The table lists the work function and maximum atomic spin moment of 12 films with (001) faces, calculated with PBEsol in CP2K 2026.2.

```
crystal,crystal structure,film,work function (eV),max. spin moment of an atom (μB)
BaSrCuO3(001),–,"13 Å, Sr at the surface",2.26,0.12
ZrTiCo(001),–,"10 Å, Zr at the surface",4.30,0.96
CrGe(001),P2_13,4.7 Å,4.58,0.00
VO2(001),rutile,4.2 Å,4.90,0.87
FeCoMoB4(001),–,"12 Å, Fe at the surface",4.55,2.17
Ti2VO5(001),–,"10 Å, V at the surface",4.14,2.22
Fe2Ni(001),Cmcm,3.4 Å,4.29,3.07
Ti2Co(001),–,"10 Å, Ti at the surface",4.07,0.01
LaMnSi2(001),Cmcm,6.0 Å,3.57,3.30
InNi2(001),–,"7 Å, Ni at the surface",4.06,0.24
Co3Pd2(001),C2/m,4.1 Å,4.25,2.03
Ti3O5(001),–,"10 Å, Ti at the surface",3.27,0.00
```

Here maximum atomic spin moment and work function vary without a clear connection.